Computed formation energy and mean nearest-neighbour distance across crystals of space group R3m

This entry collects 7 crystals of space group R3m. For each one, the formation energy and mean nearest-neighbour distance were calculated with PBEsol, and the runs were done in VASP 6.6.1.

```
crystal,formation energy (eV/atom),mean nearest-neighbour distance (Å)
Ta2CoNiSi2,-0.53,2.409
TaCu3Se3S,-0.52,2.355
Ti3TaCo8,-0.33,2.439
Al5B2P7,-0.31,2.195
Al2Ga5Sb3As4,-0.21,2.505
GaIn6As6P,-0.19,2.583
Al2Ga3Bi2Sb3,-0.02,2.677
```

- Of all entries, Al2Ga3Bi2Sb3 has the highest formation energy (-0.02 eV/atom) and Ta2CoNiSi2 has the lowest formation energy (-0.53 eV/atom).
- The formation energy mostly follows the mean nearest-neighbour distance. Crystals whose mean nearest-neighbour distance is larger generally show a higher formation energy.
- The trend does not hold for Ta2CoNiSi2 compared with Al5B2P7. Although Ta2CoNiSi2 has the larger mean nearest-neighbour distance, 2.409 Å against 2.195 Å, its formation energy of -0.53 eV/atom is lower than the -0.31 eV/atom of Al5B2P7.
- A mean formation energy of -0.14 eV/atom is found for the 3 crystals that contain gallium, against -0.42 eV/atom for the remaining ones.